## Worked example: elastic constant C13 and volume per atom of crystals of space group I-42m

The table lists the elastic constant C13 and volume per atom of 9 crystals of space group I-42m. All values were calculated with MACE-MPA-0+D3(BJ) in MACE.

| crystal | C13 (GPa) | volume per atom (Å³) |
|---|---|---|
| Hf2TiNbO8 | 122.42 | 10.675 |
| Zr2GeSnO8 | 133.13 | 11.091 |
| Cu2HgSiTe4 | 44.58 | 27.745 |
| In8As7P | 52.44 | 28.327 |
| Au2HgSiTe4 | 45.08 | 30.526 |
| AlCd2CuTe4 | 42.43 | 30.950 |
| Ag2HgSiTe4 | 38.55 | 31.107 |
| LiAlCd2Te4 | 30.73 | 31.905 |
| AlCd2AgTe4 | 37.70 | 32.598 |

The volume per atom ranges from 10.675 Å³ for Hf2TiNbO8 to 32.598 Å³ for AlCd2AgTe4. As a rule, the elastic constant C13 is lower in the crystals whose volume per atom is larger. The rule is not strict. The trend fails for Zr2GeSnO8 and Hf2TiNbO8. Their volume per atom values are 11.091 Å³ and 10.675 Å³. Their elastic constant C13 values are 133.13 GPa and 122.42 GPa. The elastic constant C13 of Zr2GeSnO8 is higher, although its volume per atom is larger. Consider Cu2HgSiTe4 27.745 Å³, Ag2HgSiTe4 31.107 Å³, Au2HgSiTe4 30.526 Å³. Only one element is replaced, each time by the next one down the group. The volume per atom neither rises nor falls all the way.